Crystals of space group Cm: bulk modulus, mean nearest-neighbour distance and shear modulus

The table lists the bulk modulus, mean nearest-neighbour distance and shear modulus of 11 crystals of space group Cm. We calculate all values with PET-OMAD-S in UPET.

| crystal | bulk modulus (GPa) | mean nearest-neighbour distance (Å) | shear modulus (GPa) |
|---|---|---|---|
| B2PN | 222.4 | 1.6942 | 178.44 |
| Al3GaIn2N6 | 169.7 | 1.9377 | 84.61 |
| GaIn3N4 | 138.1 | 2.0519 | 58.07 |
| Ga4InAs2P3 | 69.0 | 2.3931 | 37.10 |
| Al3Ga2SbAs2P2 | 67.1 | 2.4154 | 36.68 |
| Al2Ga2InAs4P | 65.0 | 2.4388 | 34.18 |
| AlGa2SbAs2 | 59.0 | 2.4836 | 33.81 |
| Si3Ge6Sn2Pb | 58.1 | 2.4837 | 28.13 |
| GaIn4BSb6 | 47.9 | 2.6151 | 21.03 |
| WMoSi2Ge2 | 192.8 | 2.6198 | 146.87 |
| Tl2CdSnSb4 | 38.4 | 2.8169 | 16.97 |

The shear modulus ranges from 16.97 GPa for Tl2CdSnSb4 up to 178.44 GPa for B2PN. Every crystal holds the same place in the ranking by bulk modulus as in the ranking by shear modulus. Taking the 3 crystals that contain nitrogen as one group, we obtain a mean shear modulus of 107.04 GPa. The other crystals give 44.35 GPa.